# Electron affinity, mean nearest-neighbour distance and band gap for a set of films that contain aluminium

For 12 films that contain aluminium, the electron affinity, mean nearest-neighbour distance and band gap were computed with r2SCAN+D3(BJ), using the unnamed plane-wave code. The results are given in the table.

```
crystal,crystal structure,film,electron affinity (eV),mean nearest-neighbour distance (Å),band gap (eV)
AlN(11-20),P6_3/mmc,8.3 Å,2.3,1.8788,2.600
Al2O3(10-11),R-3c,4.0 Å,3.1,1.7196,4.183
ScAl2InN4(11-20),P3m1,8.3 Å,3.1,1.9279,1.725
AlGa4P5(100),Imm2,3.9 Å,3.7,2.2774,2.247
GaAlP2(110),I-42d,3.9 Å,3.7,2.2783,2.367
GaAlN2(100),P-4m2,4.7 Å,3.7,1.8402,1.770
NbAlO4(010),Pbcn,16.9 Å,4.0,1.8443,3.131
Al2GaInN4(100),I-4,11.3 Å,4.4,1.8795,0.625
Al2InAsN2(11-20),P3m1,5.2 Å,4.5,1.9779,0.432
AlGaInAs3(010),Imm2,6.2 Å,4.7,2.4828,0.502
Al2SbP(11-20),R3m,6.2 Å,5.0,2.4162,0.335
Al2GaAsP2(010),Imm2,5.9 Å,5.0,2.3571,0.651
```

The band gap and the electron affinity tend to move in opposite directions here: a larger band gap usually comes with a smaller electron affinity. NbAlO4(010) and ScAl2InN4(11-20) go against this trend. NbAlO4(010) has the larger band gap of the two (3.131 eV against 1.725 eV), yet its electron affinity (4.0 eV) is larger than that of ScAl2InN4(11-20) (3.1 eV). If we separate out the 3 crystals that contain arsenic, their mean electron affinity comes to 4.7 eV, against 3.7 eV for the rest.